Calculated density and volume per atom, crystals of two elements

This table holds density and volume per atom of 21 crystals of two elements. None of it is measured. I calculated everything with HSE06 in the unnamed code. The mean atomic mass is not computed. I derived it from the formula.

```
crystal    structure  density (g/cm³)  volume per atom (Å³)  mean atomic mass (u)
AuPt3         I4/mmm            20.70                  15.7                 195.6
CuPt8         I4/mmm            20.25                  14.8                 180.5
RuPb2         P4/mmm            12.08                  23.6                 171.8
AlPt3     Cu3Au type            17.42                  14.6                 153.1
AgAu            Pmmn            14.38                  17.6                 152.4
In7Ag          P-6m2             7.39                  25.6                 114.0
InAg            Pmma             8.94                  20.7                 111.3
AgPd            Pmmn            10.95                  16.2                 107.1
RhMo3          Pm-3n            10.85                  14.9                  97.7
ZnTe          P6_422             6.13                  26.1                  96.5
NbMo2    cubic Laves             9.35                  16.9                  94.9
Gd2O3           R-3c             7.85                  15.3                  72.5
HfO2          rutile             9.26                  12.6                  70.2
Al3Mo4        P6/mmm             7.52                  14.7                  66.4
NbCr2    cubic Laves             8.07                  13.5                  65.6
VGe2          I4/mmm             7.62                  14.3                  65.4
Al5Pt         I4/mcm             5.43                  16.8                  55.0
ZrO            P-62m             7.01                  12.7                  53.6
GaN         P4_2/mnm             5.84                  11.9                  41.9
V2C        CdI2 type             6.01                  10.5                  38.0
Ti2N       CdI2 type             5.00                  12.1                  36.6
```

ZnTe has the largest volume per atom in the table, 26.1 Å³. V2C has the smallest, 10.5 Å³. A larger volume per atom tends to go with a higher mean atomic mass, though not in every case.

One exception: ZnTe has a larger volume per atom than AuPt3, 26.1 Å³ against 15.7 Å³, but its mean atomic mass is lower, 96.5 u against 195.6 u. I also find NbMo2 and AlPt3 out of line. With 16.9 Å³ for NbMo2 and 14.6 Å³ for AlPt3, NbMo2 has the larger volume per atom. Its mean atomic mass, 94.9 u, is still lower than that of AlPt3, 153.1 u. AlPt3 and Al3Mo4 have nearly the same volume per atom, 14.6 Å³ and 14.7 Å³, but clearly different mean atomic masses: 153.1 u and 66.4 u.